The table below lists the distance to the site's neighbours, maximum atomic spin moment and substitution energy of 7 point defects in crystals that contain yttrium, calculated with r2SCAN in VASP.

<table>
<tr><th>crystal</th><th>crystal structure</th><th>defect</th><th>mean distance to neighbours (Å)</th><th>max. spin moment of an atom (μB)</th><th>substitution energy (eV)</th></tr>
<tr><td>Y3InN4</td><td>R-3m</td><td>Cd-doped, cell of 32 atoms</td><td>2.4832</td><td>0.10</td><td>5.780</td></tr>
<tr><td>YVO4</td><td>I4_1/amd</td><td>Ge-doped, cell of 36 atoms</td><td>1.7518</td><td>0.17</td><td>5.566</td></tr>
<tr><td>YScInN3</td><td>Cm</td><td>C-doped, cell of 24 atoms</td><td>2.3669</td><td>0.27</td><td>3.788</td></tr>
<tr><td>LaY2Sc3O9</td><td>Cm</td><td>Ca-doped, cell of 30 atoms</td><td>2.4565</td><td>0.52</td><td>3.802</td></tr>
<tr><td>YClO</td><td>P4/nmm</td><td>Zr-doped, cell of 24 atoms</td><td>2.1192</td><td>0.64</td><td>2.634</td></tr>
<tr><td>Rb2NaYF6</td><td>Fm-3m</td><td>Zr-doped, cell of 40 atoms</td><td>2.1207</td><td>0.76</td><td>3.248</td></tr>
<tr><td>YScF6</td><td>Fm-3m</td><td>Ti-doped, cell of 32 atoms</td><td>1.9963</td><td>0.90</td><td>3.410</td></tr>
</table>

Among these crystals, Ti-doped YScF6 has the largest maximum atomic spin moment, at 0.90 μB, and Cd-doped Y3InN4 the smallest, at 0.10 μB. The substitution energy and the maximum atomic spin moment tend to move in opposite directions: a higher substitution energy usually comes with a smaller maximum atomic spin moment. Ti-doped YScF6 goes against this trend. Its substitution energy is higher than that of Zr-doped YClO, 3.410 eV against 2.634 eV. Yet its maximum atomic spin moment is larger, 0.90 μB against 0.64 μB.

The defects are neutral, and their energies are given for atoms exchanged with the pure elements.